## Calculated formation energy, longitudinal speed of sound and minimum optical phonon frequency of crystals of space group Pm that contain nitrogen

The table lists the formation energy, longitudinal speed of sound and minimum optical phonon frequency of 9 crystals of space group Pm that contain nitrogen. All values come from calculations with MACE-MPA-0 in MACE.

| crystal | formation energy (eV/atom) | longitudinal speed of sound (km/s) | min. optical phonon at Γ (cm⁻¹) |
|---|---|---|---|
| Zr3Si3N8 | -1.09 | 6.400 | 33.68 |
| GeSn2N4 | 0.17 | 5.650 | 64.29 |
| Hf3Nb2Cr3N8 | -1.06 | 5.900 | 70.29 |
| HfSi5N8 | -1.12 | 8.291 | 74.33 |
| HfTiMo2N2 | -0.85 | 5.954 | 85.67 |
| Y3Sc4InN8 | -1.55 | 8.014 | 98.87 |
| TiNbWN3 | -0.97 | 7.370 | 107.02 |
| Nb3WC2N2 | -0.50 | 7.164 | 130.79 |
| TiAl3N4 | -1.40 | 8.927 | 175.45 |

A higher longitudinal speed of sound generally goes along with a lower formation energy in this table, although the trend is not strict. One exception involves Nb3WC2N2 and Hf3Nb2Cr3N8. The longitudinal speed of sound of Nb3WC2N2 (7.164 km/s) exceeds that of Hf3Nb2Cr3N8 (5.900 km/s), while its formation energy (-0.50 eV/atom) is higher than that of Hf3Nb2Cr3N8 (-1.06 eV/atom).